### On the distance to the site's neighbours, density of states near the Fermi level and change in volume per atom of point defects in crystals that contain molybdenum

The table below lists the distance to the site's neighbours, density of states near the Fermi level and change in volume per atom of 14 point defects in crystals that contain molybdenum, as calculated with PBE+D3(BJ) in VASP.

| crystal | crystal structure | defect | mean distance to neighbours (Å) | DOS within 0.4 eV of the Fermi level (states/eV per atom) | change in volume (%) |
|---|---|---|---|---|---|
| TiMoSe4 | P-6m2 | 6.25% As | 2.5445 | 0.453 | -0.695 |
| TaMoS4 | P-6m2 | 6.25% Cl | 2.4808 | 0.436 | -0.869 |
| NbMoS4 | P-6m2 | Fe-doped, cell of 24 atoms | 2.3179 | 0.510 | -1.169 |
| ReMo2S6 | Cm | 16.7% P | 2.4289 | 0.025 | 0.020 |
| NbW2MoS8 | Cm | 12.5% P | 2.4196 | 0.394 | -1.302 |
| TaMoSeS3 | P3m1 | Re-doped, cell of 24 atoms | 2.4042 | 0.451 | -1.093 |
| ReMoSe2S2 | C2/m | 12.5% Sb | 2.7654 | 0.340 | 1.221 |
| ZrMoS4 | Pmmn | Lu-doped, cell of 24 atoms | 2.6021 | 0.558 | 0.653 |
| NbMoSe3S | P3m1 | I-doped, cell of 24 atoms | 2.7255 | 0.353 | 0.625 |
| W3MoTe5Se3 | Pm | P-doped, cell of 24 atoms | 2.4536 | 0.321 | -0.940 |
| MoPI | P6_3mc | 12.5% Se | 2.5482 | 0.223 | -1.098 |
| TaW2MoSe8 | P3m1 | 25% Bi | 2.9220 | 0.283 | 3.501 |
| VMoSe2S2 | P-6m2 | 25% Cl | 2.4121 | 0.281 | 1.312 |
| VMoSeS3 | P3m1 | Fe-doped, cell of 24 atoms | 2.2914 | 0.189 | -1.335 |

The highest density of states near the Fermi level in the table was that of Lu-doped ZrMoS4 (0.558 states/eV per atom), and the lowest was that of ReMo2S6 with 16.7% P (0.025 states/eV per atom). The values did not reveal any clear connection between the distance to the site's neighbours and the density of states near the Fermi level.